The table below lists the surface energy and mean nearest-neighbour distance of 7 films that contain lithium. All values were calculated with PET-MAD-S 1.6 in UPET 0.3.1.

```
crystal          crystal structure   film  surface energy (J/m²)  mean nearest-neighbour distance (Å)
Li2Mg(100)                    Cmcm  9.8 Å                   0.59                                2.890
LiCuBrCl(11-20)               P3m1  5.8 Å                   0.11                                2.314
Li3LaSbP(11-20)               P3m1  8.9 Å                   0.75                                2.618
LiCuPd2(110)               Heusler  4.2 Å                   1.36                                2.565
LiAl3(100)                  I4/mmm  8.1 Å                   0.98                                2.765
Li3Bi(0001)               P6_3/mmc  4.3 Å                   0.40                                2.677
LiMgPdSn(110)                F-43m  4.5 Å                   0.89                                2.682
```

The crystal with the highest surface energy is LiCuPd2(110) (1.36 J/m²), and the one with the lowest surface energy is LiCuBrCl(11-20) (0.11 J/m²). The surface energy and the mean nearest-neighbour distance show no clear connection in these results.